Listed below are 6 cobalt-doped crystals together with their maximum atomic spin moment and change in volume per atom. These quantities were computed at the PBE level, and GPAW was used for all calculations.

```
crystal    crystal structure                      defect  max. spin moment of an atom (μB)  change in volume (%)
Cu                       fcc  Co-doped, cell of 27 atoms                             0.972                  -0.3
LiH                rock salt  Co-doped, cell of 54 atoms                             1.485                  -1.4
AlInCu2S4                I-4  Co-doped, cell of 32 atoms                             1.708                  -0.1
NaF                rock salt  Co-doped, cell of 32 atoms                             1.847                  -1.0
ZrCrAgSe4               P2/m  Co-doped, cell of 28 atoms                             2.764                  -0.6
BaHfFe2O6                 R3  Co-doped, cell of 30 atoms                             3.721                  -0.5
```

For the crystals in the table, the change in volume per atom gives no clear indication of the maximum atomic spin moment. The smallest change in volume per atom is obtained for Co-doped LiH, with -1.4 %, and the largest for Co-doped AlInCu2S4, with -0.1 %.